**Computed surface energy and mean nearest-neighbour distance for films that contain silicon**

Listed here are 9 films that contain silicon with their surface energy and mean nearest-neighbour distance, calculated with PET-MAD-S 1.6 in UPET.

```
crystal         crystal structure    film  surface energy (J/m²)  mean nearest-neighbour distance (Å)
TiNbSi4(010)                 Amm2   5.3 Å                  2.233                                2.474
Pd2SiGe(100)                 P2_1   4.9 Å                  0.709                                2.468
Ga2SiTe(11-20)               P3m1   8.3 Å                  0.616                                2.466
Pt2SiGe(100)                 Pmma   9.8 Å                  0.608                                2.449
TiSi2(100)                   Fddd   6.0 Å                  2.162                                2.433
CoPdSi2(001)                 P2_1   9.2 Å                  1.337                                2.324
Fe2SiP(010)                Pmc2_1  17.7 Å                  3.617                                2.204
Si9C(11-20)                   R3m   7.4 Å                  1.271                                2.175
SnSiO4(100)                Pmn2_1   4.4 Å                  1.774                                1.725
```

The surface energy ranges from 0.608 J/m² for Pt2SiGe(100) to 3.617 J/m² for Fe2SiP(010). The mean nearest-neighbour distance and the surface energy show no clear relation in this table. Although TiNbSi4(010) and Pt2SiGe(100) have similar mean nearest-neighbour distances, 2.474 Å and 2.449 Å, their surface energies of 2.233 J/m² and 0.608 J/m² are clearly different.